Here we look at 11 crystals of space group R-3m. For each one, the table gives the elastic constant C11, elastic constant C33 and volume per atom, calculated with PET-OMat-S using UPET 0.3.1.

```
crystal    C11 (GPa)  C33 (GPa)  volume per atom (Å³)
BaCoF6            67     109.10                14.276
LiScTe2           74      54.97                26.179
MgPtO2           211     253.38                11.231
LaGdH6           164     190.29                 9.957
Al2CO            355     385.69                10.149
Fe4Ni2Pt         247     312.00                12.329
Al2PCl            76      78.41                19.760
Co3Pd3Sn2        185     208.24                15.045
TaCr4C5          395     369.67                 9.102
AlCuO2           279     526.81                10.198
Fe2PI            130      90.05                16.271
```

- There is a tendency here: a higher elastic constant C33 usually goes along with a higher elastic constant C11.
- BaCoF6 and Al2PCl go against this. With 109.10 GPa, BaCoF6 has the higher elastic constant C33 (for Al2PCl it is 78.41 GPa), but the elastic constant C11 of BaCoF6, 67 GPa, is lower than that of Al2PCl, 76 GPa.
- A further exception shows up when we compare AlCuO2 with TaCr4C5. Even though AlCuO2 has the higher elastic constant C33 of the two (526.81 GPa versus 369.67 GPa), the elastic constant C11 of AlCuO2 is lower, with 279 GPa while TaCr4C5 reaches 395 GPa.
- If you take only the 3 crystals that contain oxygen, their elastic constant C33 averages 388.63 GPa, compared with 176.59 GPa for the rest.